### Crystals that contain selenium: volume per atom, density and band gap

For 11 crystals that contain selenium I calculated the volume per atom, density and band gap with PBE, using SIESTA 5.4.2, and collected the results in the table below. The mean atomic mass is listed for reference. It is fixed by the composition, not computed.

| crystal | volume per atom (Å³) | density (g/cm³) | mean atomic mass (u) | band gap (eV) |
|---|---|---|---|---|
| CsGaSe3 (P2_1/c) | 35.32 | 4.1 | 88 | 1.6 |
| MgCd3SeS3 (Pm) | 26.45 | 4.2 | 67 | 1.3 |
| CaCdGeSe3 (P-6) | 27.75 | 4.6 | 77 | 0.0 |
| Cd7Se2S5 (R3m) | 27.46 | 4.8 | 79 | 0.7 |
| Ga3SbTe5Se (Cm) | 30.40 | 5.7 | 105 | 0.0 |
| WSe3 (P4/ncc) | 29.62 | 5.9 | 105 | 0.5 |
| MgHg3SeS3 (Pm) | 27.12 | 6.1 | 100 | 0.2 |
| Cd3Hg3Se2S4 (P3m1) | 27.14 | 6.2 | 102 | 0.0 |
| BiSbSe2O2 (Cmmm) | 22.62 | 6.4 | 87 | 0.0 |
| Cd5Se3S2 (C2/m) | 22.28 | 6.4 | 86 | 0.0 |
| FeCo8Se8 (Fm-3m) | 16.13 | 7.0 | 68 | 0.0 |

Of all the entries, FeCo8Se8 has the smallest volume per atom (16.13 Å³), while CsGaSe3 has the largest (35.32 Å³). As a rough rule, crystals with a higher density here tend to have a smaller volume per atom, though not in every case. For WSe3 and MgCd3SeS3, the density is 5.9 g/cm³ and 4.2 g/cm³, and the volume per atom is 29.62 Å³ and 26.45 Å³. Here the crystal with the higher density has the larger volume per atom, against the tendency. The atoms of WSe3 take up more room than those of MgCd3SeS3, yet WSe3 is the denser of the two. The reason is that its atoms are heavier on average: 105 u against 67 u. Another exception: Ga3SbTe5Se has a higher density than CaCdGeSe3 (5.7 g/cm³ against 4.6 g/cm³), but its volume per atom is larger, 30.40 Å³ compared with 27.75 Å³. Although Ga3SbTe5Se has the larger volume per atom, it is denser than CaCdGeSe3, because the mean atomic mass of Ga3SbTe5Se is 105 u compared with 77 u for CaCdGeSe3. Density is mass over volume, and here the mass wins.

Band gaps calculated with PBE are usually smaller than measured ones.